Calculated density, mean nearest-neighbour distance and band gap of crystals of three elements

The following table holds calculated values. It gives the density, mean nearest-neighbour distance and band gap for 9 crystals of three elements. The calculations used optB88-vdW in VASP.

| crystal | structure | density (g/cm³) | mean nearest-neighbour distance (Å) | band gap (eV) |
|---|---|---|---|---|
| KFeF3 | P4/mmm | 3.6 | 2.22 | 0.00 |
| AlSiTe | R-3m | 3.7 | 2.52 | 0.99 |
| LiMgBi | half-Heusler | 5.0 | 2.95 | 0.51 |
| SnSbBr | P3m1 | 5.4 | 3.01 | 0.00 |
| HfSiO4 | I4_1/amd | 6.9 | 1.72 | 5.37 |
| TiPdGe | half-Heusler | 7.1 | 2.58 | 0.66 |
| Sn2Bi2O7 | Fd-3m | 8.3 | 2.15 | 2.76 |
| HfAlAu | half-Heusler | 10.8 | 2.71 | 0.68 |
| TiTaW2 | Pmmm | 15.0 | 2.76 | 0.00 |

The table shows a tendency. The band gap mostly falls as the mean nearest-neighbour distance grows. HfAlAu and KFeF3 form an exception. HfAlAu has the larger mean nearest-neighbour distance of the two, with 2.71 Å against 2.22 Å. Its band gap, however, is larger, with 0.68 eV against 0.00 eV.